For 12 crystals that contain nitrogen, the table reports the formation energy, density and volume per atom as calculated with PBEsol in VASP. The formula of each crystal fixes its mean atomic mass, so this column is not a calculated result.

| crystal | structure | formation energy (eV/atom) | mean atomic mass (u) | density (g/cm³) | volume per atom (Å³) |
|---|---|---|---|---|---|
| In4Sb2PN | Pmm2 | 0.10 | 93 | 5.9 | 26.477 |
| Hf2SN2 | Immm | -1.85 | 83 | 8.6 | 16.191 |
| YN | P4/nmm | -1.40 | 51 | 5.7 | 14.985 |
| Zr4N3 | R3m | -1.68 | 58 | 7.1 | 13.519 |
| Na3Al3Ga2N6 | P-6 | -0.19 | 27 | 3.6 | 12.177 |
| Nb4CNO2 | R-3m | -1.35 | 54 | 8.0 | 11.104 |
| YScAl2N4 | P1 | -1.49 | 30 | 4.7 | 10.837 |
| HfTa2Nb2N5 | I4mm | -1.34 | 80 | 12.4 | 10.703 |
| TaNb2VN4 | P4/mmm | -1.15 | 59 | 9.7 | 10.095 |
| ZrRu5N6 | P-3m1 | 0.15 | 57 | 9.6 | 9.776 |
| YAl4N5 | Immm | -1.28 | 27 | 4.6 | 9.668 |
| TaV4N5 | P-6m2 | -1.35 | 45 | 8.5 | 8.873 |

At 12.4 g/cm³, the density of HfTa2Nb2N5 is the highest in the table. The lowest density belongs to Na3Al3Ga2N6, with 3.6 g/cm³. Crystals with a higher density tend to have a higher mean atomic mass as well, though not in every case. Compared with In4Sb2PN, ZrRu5N6 has a higher density (9.6 g/cm³ against 5.9 g/cm³) and still a mean atomic mass that is lower (57 u against 93 u). More room per atom makes In4Sb2PN less dense than ZrRu5N6: the volume per atom is 26.477 Å³ for In4Sb2PN and 9.776 Å³ for ZrRu5N6, which more than offsets the heavier atoms of In4Sb2PN.